## Calculated values of Young's modulus, elastic constant C33, Debye temperature and elastic constant C12, crystals of two elements

For 10 crystals of two elements, the Young's modulus, elastic constant C33, Debye temperature and elastic constant C12 were calculated with PBEsol in VASP. The results are given below.

```
crystal  structure  Young's modulus (GPa)  C33 (GPa)  elastic Debye temperature (K)  C12 (GPa)
GaAs          R-3m                    101      145.9                            324       37.5
Si2Sn        I-4m2                    108      112.8                            376       28.2
Al2Te3        R-3c                     69      103.5                            244       45.1
CO2       P4_12_12                    307      215.4                           1086       24.4
Si5Ge3       P-4m2                    143      142.4                            485       28.0
HgSe      wurtzite                     38       81.5                            145       45.1
AgCl      wurtzite                      7       39.1                             81       40.7
TaP        WC type                    332      447.6                            454      125.7
Ti2Ag       I4/mmm                    124      155.1                            343       43.7
Ta3B2       P4/mbm                    479      492.6                            514      121.3
```

The Young's modulus ranges from 7 GPa for AgCl to 479 GPa for Ta3B2. In general, a higher elastic constant C33 goes with a higher Young's modulus in this table. The tendency does not hold for GaAs and Si2Sn. Although GaAs has a higher elastic constant C33 (145.9 GPa against 112.8 GPa), its Young's modulus is lower (101 GPa against 108 GPa).